Results for crystals of the Cu3Au type that contain zirconium: elastic constant C12, lattice parameter a and shear modulus

This entry records elastic constant C12, lattice parameter a and shear modulus of 7 crystals of the Cu3Au type that contain zirconium. The values were calculated with MACE-MPA-0, using MACE.

| crystal | C12 (GPa) | a (Å) | shear modulus (GPa) |
|---|---|---|---|
| ZrIr3 | 197.5 | 3.9900 | 164.00 |
| ZrNi3 | 126.8 | 3.7630 | 88.47 |
| Zr3Al | 97.7 | 4.3789 | 48.51 |
| ZrAl3 | 74.8 | 4.0934 | 61.64 |
| CeZr3 | 66.8 | 4.6070 | 19.26 |
| ScZr3 | 62.3 | 4.5237 | 31.86 |
| YZr3 | 62.1 | 4.6447 | 32.17 |

A tendency showed between lattice parameter a and shear modulus: as one rose, the other mostly fell. Against this tendency, ZrIr3 had a larger lattice parameter a than ZrNi3 (3.9900 Å and 3.7630 Å) but a higher shear modulus (164.00 GPa and 88.47 GPa). Of the crystals listed, ZrIr3 had the highest shear modulus, 164.00 GPa, and CeZr3 the lowest shear modulus, 19.26 GPa.